This page collects the calculated density and lattice parameter a of 8 crystals of space group I-4 that contain selenium, obtained with r2SCAN+SOC in the unnamed plane-wave code. Unlike the other columns, the mean atomic mass is taken from the formula.

```
crystal      density (g/cm³)  mean atomic mass (u)  a (Å)
AlCu2BSe4               5.20                    60   5.42
GaCu2BSe4               5.63                    65   5.43
MgCuAgSiSe4             4.77                    67   5.77
InCu2BSe4               5.74                    71   5.51
Cu2ZnSnSe4              5.63                    78   5.70
TlCu2BSe4               6.50                    82   5.53
HfZnCu2Se4              6.22                    86   5.67
In2CuAgSe4              5.67                    90   5.94
```

A higher density tends to go with a higher mean atomic mass. TlCu2BSe4 goes against this: its density is higher than that of In2CuAgSe4 (6.50 g/cm³ against 5.67 g/cm³), yet its mean atomic mass is lower (82 u against 90 u). In2CuAgSe4 has the heavier atoms, yet it is less dense than TlCu2BSe4. Each atom occupies 26.238 Å³, against 21.014 Å³ in TlCu2BSe4, and that difference in volume decides the density. Similar density does not mean similar mean atomic mass: GaCu2BSe4 and In2CuAgSe4 have 5.63 g/cm³ and 5.67 g/cm³, but 65 u and 90 u.